The values below were calculated, not measured. They cover band gap and density for 8 crystals of space group Cmm2 that contain oxygen and were obtained with PBE in VASP 6.6.1. The mean atomic mass was not calculated but followed from the formula.

| crystal | band gap (eV) | mean atomic mass (u) | density (g/cm³) |
|---|---|---|---|
| HfTiW2O8 | 0.000 | 60.17 | 8.6 |
| TiIr2RuO8 | 0.000 | 55.11 | 8.4 |
| Nb2IrWO8 | 0.000 | 57.49 | 8.2 |
| TiNbW2O8 | 0.000 | 53.04 | 7.7 |
| ZrHfSn2O8 | 2.420 | 52.93 | 6.9 |
| ZrHfGe2O8 | 2.313 | 45.25 | 6.6 |
| HfSi2SnO8 | 2.435 | 40.11 | 6.5 |
| ZrHfSi2O8 | 2.881 | 37.82 | 6.1 |

With one element moving down its group, as in ZrHfSi2O8 2.881 eV, ZrHfGe2O8 2.313 eV, ZrHfSn2O8 2.420 eV, the band gap showed no steady trend. In most pairs of crystals, the one with the larger band gap had the lower density. ZrHfSn2O8 and ZrHfGe2O8 did not fit the tendency. ZrHfSn2O8 had the larger band gap, 2.420 eV against 2.313 eV, and still the higher density, 6.9 g/cm³ against 6.6 g/cm³.